# Worked example: volume per atom, longitudinal speed of sound, Poisson's ratio and Young's modulus of crystals of space group P-4m2

Using UPET 0.3.1 with PET-MAD-S 1.6, volume per atom, longitudinal speed of sound, Poisson's ratio and Young's modulus were computed for 10 crystals of space group P-4m2, and these values make up the table below.

```
crystal    volume per atom (Å³)  longitudinal speed of sound (km/s)  Poisson's ratio  Young's modulus (GPa)
Li2Zn2SbP                 18.21                               4.844            0.197                   95.8
GaAlN2                    10.90                               8.710            0.246                  302.5
GaAlP2                    20.39                               6.672            0.248                  120.3
GaAlAs2                   22.88                               5.176            0.250                   99.8
Ba2HI2F                   29.05                               3.043            0.261                   39.5
GaAlSb2                   29.24                               4.215            0.272                   68.4
Ga2AsN                    16.51                               5.622            0.279                  142.3
In4Sb3P                   32.43                               3.772            0.294                   58.9
Cd2TeSe                   32.02                               3.271            0.353                   36.8
AgInTe2                   33.99                               3.143            0.364                   33.6
```

As a rule, though not without exceptions, a higher Young's modulus goes together with a higher longitudinal speed of sound in this table. Ba2HI2F runs against this trend. Its Young's modulus is higher than that of Cd2TeSe (39.5 GPa against 36.8 GPa), yet its longitudinal speed of sound is lower (3.043 km/s against 3.271 km/s). Of all entries, GaAlN2 shows the highest longitudinal speed of sound (8.710 km/s), while Ba2HI2F shows the lowest (3.043 km/s). Averaged over the 5 crystals that contain gallium, the longitudinal speed of sound comes to 6.079 km/s, compared with 3.615 km/s for the rest.